For 8 crystals that contain boron, the table gives minimum optical phonon frequency, elastic constant C13 and density. The values come from PET-OMAD-S calculations run in UPET.

| crystal | structure | min. optical phonon at Γ (cm⁻¹) | C13 (GPa) | density (g/cm³) |
|---|---|---|---|---|
| WB2 | P6/mmm | 246.00 | 237 | 13.08 |
| TaNbB2 | P4/mmm | 178.71 | 88 | 10.23 |
| AuBS2 | I-42d | 19.60 | 88 | 7.23 |
| GaB3Sb2N2 | P3m1 | 34.71 | 57 | 5.86 |
| InBPN | P3m1 | 121.04 | 66 | 5.15 |
| YB2C2 | P4/mbm | 151.05 | 49 | 4.49 |
| BPO4 | I-4 | 223.14 | 42 | 2.73 |
| AlBP2 | P-4m2 | 168.32 | 79 | 2.64 |

Of all entries, WB2 has the highest elastic constant C13 (237 GPa) and BPO4 the lowest (42 GPa). Crystals with a higher elastic constant C13 mostly have a higher density as well. Compare AlBP2 with GaB3Sb2N2. AlBP2 has the higher elastic constant C13, 79 GPa against 57 GPa, and still its density of 2.64 g/cm³ is lower than the 5.86 g/cm³ of GaB3Sb2N2.